Calculated effective electron mass and band gap of crystals of three elements

The effective electron mass and band gap of 6 crystals of three elements are listed below. They were computed with GPAW, using TASK. These calculations start from structures relaxed with LDA. The column with the mean atomic mass is not a computed result. It is derived from the formula.

\begin{tabular}{lrrr}
\hline
crystal & electron mass (mₑ) & mean atomic mass (u) & band gap (eV) \\
\hline
Zn4TeSe3 (Cm) & 0.183 & 78.3 & 2.45 \\
FeRuTe4 (P2/m) & 1.219 & 111.2 & 0.42 \\
Lu2MgO4 (I4/mmm) & 0.500 & 62.6 & 5.06 \\
Y2CdSe4 (spinel) & 0.232 & 86.6 & 1.67 \\
Mg4TeSe3 (Cm) & 0.296 & 57.7 & 4.40 \\
Cd6SeS5 (P3m1) & 0.204 & 76.1 & 2.32 \\
\hline
\end{tabular}

At the top of the range in effective electron mass stands FeRuTe4, with 1.219 mₑ. At the bottom stands Zn4TeSe3, with 0.183 mₑ. The data give no clear trend between the band gap and the effective electron mass.